## Maximum atomic spin moment and gap between filled and empty levels of point defects in crystals that contain gallium: Calculated Values

The table lists the maximum atomic spin moment and gap between filled and empty levels of 7 point defects in crystals that contain gallium, calculated with PBEsol in ABINIT.

```
crystal    crystal structure                        defect  max. spin moment of an atom (μB)  gap between filled and empty levels (eV)
ScGaBi2O6                 R3    Pb-doped, cell of 40 atoms                              0.17                                      0.17
ScZnGaO4                 R3m  Zn vacancy, cell of 27 atoms                              0.37                                      0.13
ScGaO3                   R32  Sc vacancy, cell of 39 atoms                              0.40                                      0.23
GaInCdO4                 R3m  In vacancy, cell of 27 atoms                              0.37                                      0.00
AlGa3O6                   Cm                      16.7% Zn                              0.13                                      0.00
Na2AlGaO4                 Pc  Ga vacancy, cell of 31 atoms                              0.64                                      0.33
AlGaO3                   R32    Ge-doped, cell of 40 atoms                              0.31                                      0.00
```

In most pairs, the crystal with the larger maximum atomic spin moment also has the larger gap between filled and empty levels. The tendency fails for the In vacancy in GaInCdO4 and Pb-doped ScGaBi2O6. Although the In vacancy in GaInCdO4 has the larger maximum atomic spin moment, 0.37 μB against 0.17 μB, its gap between filled and empty levels of 0.00 eV is smaller than the 0.17 eV of Pb-doped ScGaBi2O6.